# Computed maximum atomic spin moment and work function for films with (100) faces

The entries in the table are the maximum atomic spin moment and work function of 6 films with (100) faces, computed with vdW-DF-cx in SIESTA 5.4.2. The atomic positions and cell shapes had already been relaxed with PBEsol before the present calculations.

```
crystal       crystal structure   film  max. spin moment of an atom (μB)  work function (eV)
FeNi(100)                P4/nmm  6.1 Å                              2.97                 4.1
Fe2TeSe(100)               Pmmn  5.8 Å                              1.68                 4.5
CoCu(100)                  C2/m  4.0 Å                              1.67                 4.8
TiVO4(100)              P-42_1m  4.6 Å                              0.84                 5.0
VPt3(100)                I4/mmm  3.8 Å                              0.73                 5.3
NaNiO2(100)                C2/m  7.5 Å                              0.64                 5.6
```

The work function ranges from 4.1 eV for FeNi(100) to 5.6 eV for NaNiO2(100). In this table the order by maximum atomic spin moment is the order by work function turned upside down.